The table lists the mean nearest-neighbour distance and surface energy of 12 films that contain titanium, all calculated with PET-MAD-S 1.6 in UPET.

```
crystal,crystal structure,film,mean nearest-neighbour distance (Å),surface energy (J/m²)
Ti3Sn(0001),P6_3/mmc,7.0 Å,2.8616,1.74
TiMo(100),Cmmm,9.4 Å,2.6114,2.70
TiSi2(001),Fddd,8.6 Å,2.4930,1.95
HfTiSi2(010),P2_1/m,5.6 Å,2.4858,2.02
TiPtSi(110),half-Heusler,4.2 Å,2.4386,2.17
TiSnS4(110),Imma,7.5 Å,2.4040,0.44
TiNiGe(100),Pnma,9.2 Å,2.3614,2.40
Hf2TiC3(110),I4/mmm,4.5 Å,2.1586,1.90
TiTa2C3(001),Immm,9.4 Å,2.1361,3.87
Ti3CN2(001),Immm,9.1 Å,2.0503,3.00
TiMoN2(11-20),P-6m2,5.8 Å,2.0139,2.36
ZrTiO4(100),I-4m2,3.9 Å,1.8982,0.77
```

Knowing the mean nearest-neighbour distance of a crystal here tells little about its surface energy.